**Data set: formation energy and density of crystals of space group Fd-3m**

What follows is a table of formation energy and density for 17 crystals of space group Fd-3m, computed with the unnamed code at the r2SCAN level. No calculation is needed for the mean atomic mass, which is obtained from the composition given by the formula.

| crystal | mean atomic mass (u) | formation energy (eV/atom) | density (g/cm³) |
|---|---|---|---|
| La2Hf2O7 | 68 | -3.8492 | 7.93 |
| La2Zr2O7 | 52 | -3.8049 | 6.01 |
| Sr2NF | 52 | -2.0746 | 4.59 |
| Ga3O4 | 39 | -1.7658 | 5.94 |
| In3O4 | 58 | -1.6465 | 6.82 |
| Sn2Sb2O7 | 54 | -1.4506 | 6.76 |
| CsTe2O6 | 54 | -1.2821 | 5.64 |
| Si3N4 | 20 | -1.1217 | 4.03 |
| NaTe2O6 | 42 | -1.1200 | 4.47 |
| ZrHfH4 | 46 | -0.5754 | 8.48 |
| V2C | 38 | -0.4736 | 5.77 |
| CoNiSi4 | 38 | -0.4276 | 5.03 |
| PbSe2 | 122 | -0.1109 | 6.81 |
| RbIn | 100 | -0.1104 | 4.71 |
| TaW | 182 | -0.0650 | 18.07 |
| Si3As4 | 55 | 0.1420 | 4.60 |
| Si2C | 23 | 0.8099 | 3.42 |

Of all entries, Si2C has the highest formation energy, at 0.8099 eV/atom, while La2Hf2O7 has the lowest formation energy, at -3.8492 eV/atom. There is no evident connection between the density and the formation energy of the crystals listed here.